**Table of minimum optical phonon frequency, minimum direct gap, mean nearest-neighbour distance and isotopically pure lattice thermal conductivity at 300 K for crystals that contain zinc**

The table lists minimum optical phonon frequency, minimum direct gap, mean nearest-neighbour distance and isotopically pure lattice thermal conductivity at 300 K for 12 crystals that contain zinc, calculated at the r2SCAN level with the unnamed plane-wave code.

```json
[
  {"crystal": "Zn3Hg3Se2S4", "structure": "P3m1", "min. optical phonon at Γ (cm⁻¹)": 18.61, "minimum direct gap (eV)": 0.634, "mean nearest-neighbour distance (Å)": 2.436, "lattice thermal conductivity at 300 K, single isotopes (W/(m K))": 1.3},
  {"crystal": "ZnAs", "structure": "Pbca", "min. optical phonon at Γ (cm⁻¹)": 57.72, "minimum direct gap (eV)": 1.025, "mean nearest-neighbour distance (Å)": 2.447, "lattice thermal conductivity at 300 K, single isotopes (W/(m K))": 3.4},
  {"crystal": "ZnCdTe2", "structure": "Pmn2_1", "min. optical phonon at Γ (cm⁻¹)": 29.32, "minimum direct gap (eV)": 1.367, "mean nearest-neighbour distance (Å)": 2.695, "lattice thermal conductivity at 300 K, single isotopes (W/(m K))": 4.9},
  {"crystal": "Zn2CdSe3", "structure": "Imm2", "min. optical phonon at Γ (cm⁻¹)": 51.23, "minimum direct gap (eV)": 1.461, "mean nearest-neighbour distance (Å)": 2.483, "lattice thermal conductivity at 300 K, single isotopes (W/(m K))": 8.0},
  {"crystal": "VZn2N3", "structure": "Cmc2_1", "min. optical phonon at Γ (cm⁻¹)": 112.76, "minimum direct gap (eV)": 1.631, "mean nearest-neighbour distance (Å)": 1.864, "lattice thermal conductivity at 300 K, single isotopes (W/(m K))": 27.0},
  {"crystal": "Zn2GaCuS4", "structure": "I-42m", "min. optical phonon at Γ (cm⁻¹)": 87.40, "minimum direct gap (eV)": 1.748, "mean nearest-neighbour distance (Å)": 2.302, "lattice thermal conductivity at 300 K, single isotopes (W/(m K))": 16.0},
  {"crystal": "Zn3Se2S", "structure": "P3m1", "min. optical phonon at Γ (cm⁻¹)": 34.75, "minimum direct gap (eV)": 1.972, "mean nearest-neighbour distance (Å)": 2.397, "lattice thermal conductivity at 300 K, single isotopes (W/(m K))": 14.2},
  {"crystal": "ZnCu2SiS4", "structure": "I-4", "min. optical phonon at Γ (cm⁻¹)": 80.16, "minimum direct gap (eV)": 2.062, "mean nearest-neighbour distance (Å)": 2.209, "lattice thermal conductivity at 300 K, single isotopes (W/(m K))": 6.6},
  {"crystal": "Mg3Zn3Se2S4", "structure": "P3m1", "min. optical phonon at Γ (cm⁻¹)": 34.73, "minimum direct gap (eV)": 2.339, "mean nearest-neighbour distance (Å)": 2.403, "lattice thermal conductivity at 300 K, single isotopes (W/(m K))": 12.2},
  {"crystal": "MgZn2S3", "structure": "Cmc2_1", "min. optical phonon at Γ (cm⁻¹)": 64.96, "minimum direct gap (eV)": 3.108, "mean nearest-neighbour distance (Å)": 2.352, "lattice thermal conductivity at 300 K, single isotopes (W/(m K))": 15.6},
  {"crystal": "Mg3ZnGe2O8", "structure": "R-3m", "min. optical phonon at Γ (cm⁻¹)": 146.40, "minimum direct gap (eV)": 3.179, "mean nearest-neighbour distance (Å)": 1.864, "lattice thermal conductivity at 300 K, single isotopes (W/(m K))": 19.5},
  {"crystal": "MgZnS2", "structure": "I-42d", "min. optical phonon at Γ (cm⁻¹)": 102.74, "minimum direct gap (eV)": 3.393, "mean nearest-neighbour distance (Å)": 2.369, "lattice thermal conductivity at 300 K, single isotopes (W/(m K))": 14.9}
]
```

The isotopically pure lattice thermal conductivities at 300 K span 1.3 W/(m K) (Zn3Hg3Se2S4) to 27.0 W/(m K) (VZn2N3). Crystals with a higher minimum optical phonon frequency mostly have a higher isotopically pure lattice thermal conductivity at 300 K as well, though not without exception. ZnAs and Mg3Zn3Se2S4 go against this tendency: ZnAs has the higher minimum optical phonon frequency (57.72 cm⁻¹ against 34.73 cm⁻¹), yet its isotopically pure lattice thermal conductivity at 300 K is lower (3.4 W/(m K) against 12.2 W/(m K)).